**Table of crystals that contain zinc with their Poisson's ratio, maximum zone-centre phonon frequency without LO shift and volume per atom**

The table below lists the Poisson's ratio, maximum zone-centre phonon frequency without LO shift and volume per atom of 9 crystals that contain zinc, all calculated with PET-OMat-S in UPET.

```
crystal,Poisson's ratio,"max. phonon at Γ, no LO shift (cm⁻¹)",volume per atom (Å³)
ZnHg2Te3 (C2),0.2326,182.15,31.77
Mg3Zn2Hg3Se8 (Cmm2),0.3277,294.24,27.45
MgZn3CdSe5 (Imm2),0.3115,315.07,25.47
Zn3HgSe4 (P-4m2),0.3052,216.37,25.28
ZnCd3S4 (P-43m),0.3326,281.78,24.54
SrZnPdGe2 (I-4m2),0.3057,194.69,20.35
MnZnF6 (Fm-3m),0.3197,600.14,14.51
MnZn5O6 (P3m1),0.3553,523.78,12.71
ZnNi (P4/mmm),0.3208,251.37,12.01
```

- Going up in Poisson's ratio, the maximum zone-centre phonon frequency without LO shift mostly goes up as well: a higher Poisson's ratio tends to come with a higher maximum zone-centre phonon frequency without LO shift.
- It doesn't hold for ZnCd3S4 and MnZnF6. With 0.3326 against 0.3197, ZnCd3S4 has the higher Poisson's ratio of the two, yet its maximum zone-centre phonon frequency without LO shift (281.78 cm⁻¹) is lower than that of MnZnF6 (600.14 cm⁻¹).
- The same thing happens with ZnNi and MgZn3CdSe5. The Poisson's ratio of ZnNi is higher than that of MgZn3CdSe5 (0.3208 vs. 0.3115), yet its maximum zone-centre phonon frequency without LO shift is lower (251.37 cm⁻¹ vs. 315.07 cm⁻¹).

One caveat: these calculations say nothing about whether every crystal here can be made, and some are purely hypothetical.